### Calculated distance to the site's neighbours and maximum gap near the Fermi level of point defects in crystals that contain zinc

Calculated values of the distance to the site's neighbours and maximum gap near the Fermi level are reported here for 17 point defects in crystals that contain zinc. All calculations used r2SCAN+D4 as implemented in the unnamed code.

```
crystal,crystal structure,defect,mean distance to neighbours (Å),max. gap near the Fermi level (eV)
ZnAg2SiTe4,I-4,"Bi-doped, cell of 40 atoms",2.9418,0.82
HgZnTe2,R3m,"Ga-doped, cell of 28 atoms",2.7891,0.21
ZnBeTe2,I-42d,"Ga-doped, cell of 32 atoms",2.7523,1.20
Mg2Zn3S5,R3m,"Sb-doped, cell of 40 atoms",2.7013,1.29
ZnCdSi2P4,I-4,"Sb-doped, cell of 40 atoms",2.6745,0.63
ZnCu2SiSe4,Pmn2_1,25% Cd,2.6298,0.94
ZnInAsSe,R3m,"Ga-doped, cell of 28 atoms",2.6102,0.37
Zn2In2S5,R3m,"Br-doped, cell of 36 atoms",2.4204,0.43
MgZn4Te2Se3,Cm,16.7% As,2.3960,1.77
MgZnH4O4,C2/m,"Sb-doped, cell of 40 atoms",2.3606,1.95
ZnO,rock salt,"Se-doped, cell of 54 atoms",2.3554,1.20
InGaZnO4,R3m,"As-doped, cell of 28 atoms",2.2367,1.54
ZnSiN2,Pna2_1,"Ag-doped, cell of 32 atoms",2.2125,2.75
ZnCN2,I-42d,"Cd-doped, cell of 48 atoms",2.2042,3.69
ZnSiO3,Ibam,"Mg-doped, cell of 40 atoms",1.9228,4.15
Zn3AlInO6,R3m,"Ga-doped, cell of 44 atoms",1.8834,1.82
Zn2AsHO5,P-1,"Si-doped, cell of 36 atoms",1.6301,3.11
```

A larger maximum gap near the Fermi level is, for the most part, accompanied by a smaller distance to the site's neighbours. The tendency does not hold for Ga-doped ZnBeTe2 compared with Br-doped Zn2In2S5. Although the maximum gap near the Fermi level of Ga-doped ZnBeTe2 is larger, 1.20 eV as opposed to 0.43 eV, its distance to the site's neighbours of 2.7523 Å is larger than the 2.4204 Å of Br-doped Zn2In2S5. The largest maximum gap near the Fermi level in the table belongs to Mg-doped ZnSiO3 (4.15 eV). The smallest belongs to Ga-doped HgZnTe2 (0.21 eV).